### Crystals of space group Imm2 that contain arsenic: band gap, volume per atom and formation energy

Calculated here with PBEsol in Quantum ESPRESSO: band gap, volume per atom and formation energy of 11 crystals of space group Imm2 that contain arsenic, one row per crystal. The column for mean atomic mass is fixed by each formula and was not calculated.

| crystal | mean atomic mass (u) | band gap (eV) | volume per atom (Å³) | formation energy (eV/atom) |
|---|---|---|---|---|
| Al3AsP2 | 36.3 | 1.331 | 21.21 | -0.528 |
| Ga3AsP2 | 57.7 | 1.294 | 20.92 | -0.371 |
| In3AsP2 | 80.2 | 0.200 | 26.25 | -0.203 |
| Ga2In3SbAs4 | 90.5 | 0.000 | 27.10 | -0.181 |
| In3AsN2 | 74.6 | 0.000 | 18.83 | 0.025 |
| AlGa2As2N | 55.0 | 0.000 | 18.00 | -0.306 |
| In3As2N | 84.7 | 0.000 | 23.14 | -0.042 |
| In3As2P | 87.5 | 0.000 | 27.22 | -0.199 |
| In3AsPN | 77.4 | 0.000 | 22.38 | -0.004 |
| Ta2Nb4AsP5 | 80.3 | 0.000 | 15.77 | -1.013 |
| In5As3P2 | 86.1 | 0.000 | 27.02 | -0.198 |

Sorting by volume per atom roughly sorts by mean atomic mass as well, with a larger volume per atom usually meaning a higher mean atomic mass. An exception is Al3AsP2 against Ta2Nb4AsP5. Its volume per atom is larger (21.21 Å³ against 15.77 Å³), yet its mean atomic mass is lower (36.3 u against 80.3 u).